## Formation energy and density across crystals of three elements

For 13 crystals of three elements we calculated the formation energy and density with LDA in SIESTA 5.4.2, and the table collects those values.

```
crystal   structure  formation energy (eV/atom)  density (g/cm³)
TaWO4          Pmmm                       -2.76             10.7
CdRh2O4      spinel                       -1.27              7.7
TiAlRu2     Heusler                       -0.77              8.6
CoNiSi2      Pmn2_1                       -0.63              6.3
Pb2SeS3        Fmm2                       -0.45              6.9
NiRuSi4        C2/m                       -0.45              5.6
Al5Ni4Cu      P-6m2                       -0.43              6.0
PtSnSe4      P2_1/m                       -0.37              7.7
CdNiPt2        C2/m                       -0.13             16.3
TiVW           Imma                        0.02             10.2
WMoSe6         Amm2                        0.02              6.6
WSnTe4        P-6m2                        0.07              8.4
ReWTe4           Cm                        0.13              9.8
```

So here the formation energy doesn't follow the density in any obvious way. The density spans from 5.6 g/cm³ for NiRuSi4 up to 16.3 g/cm³ for CdNiPt2.